### Calculated effective hole mass, band gap and effective electron mass for crystals of space group R3m that contain carbon

The table gives effective hole mass, band gap and effective electron mass for 6 crystals of space group R3m that contain carbon, calculated with r2SCAN in VASP. Structures come from an earlier relaxation with PBE.

| crystal | hole mass (mₑ) | band gap (eV) | electron mass (mₑ) |
|---|---|---|---|
| Si6SnC7 | 0.60 | 1.016 | 0.4 |
| Ti2Si3C5 | 0.60 | 0.977 | 0.8 |
| Si3SnC4 | 0.54 | 0.834 | 0.3 |
| Al2CS | 0.49 | 1.240 | 0.3 |
| Hf2Si3C5 | 0.49 | 1.034 | 0.8 |
| Zr2Si3C5 | 0.24 | 0.529 | 0.5 |

Of all entries, Al2CS has the largest band gap (1.240 eV) and Zr2Si3C5 the smallest (0.529 eV). Knowing the effective electron mass of a crystal here says little about its band gap. The band gap shows no steady trend along Ti2Si3C5 0.977 eV, Zr2Si3C5 0.529 eV, Hf2Si3C5 1.034 eV, where a single element is replaced by the next one down its group.